### Table of formation energy and net spin moment per atom for crystals of space group C2/m

Here 9 crystals of space group C2/m are listed with formation energy and net spin moment per atom. These values were calculated in VASP with PBE+U.

```
crystal      formation energy (eV/atom)  net moment per atom (μB)
Cr2Ge2O7                         −2.140                     0.000
Ni3Pb2F10                        −2.454                     0.000
Li4GdMg8                          0.000                     0.000
Sr2FeP2O8                        −2.999                     0.000
VMn2Cr3O8                        −2.352                     0.071
Ti9MnO20                         −3.299                     0.100
BaMn3Fe4O12                      −1.910                     0.171
V2O3F                            −2.669                     0.500
Li7Cr5O12                        −2.324                     0.542
```

In this table the net spin moment per atom and the formation energy show no clear relation. The formation energy ranges from −3.299 eV/atom for Ti9MnO20 to 0.000 eV/atom for Li4GdMg8.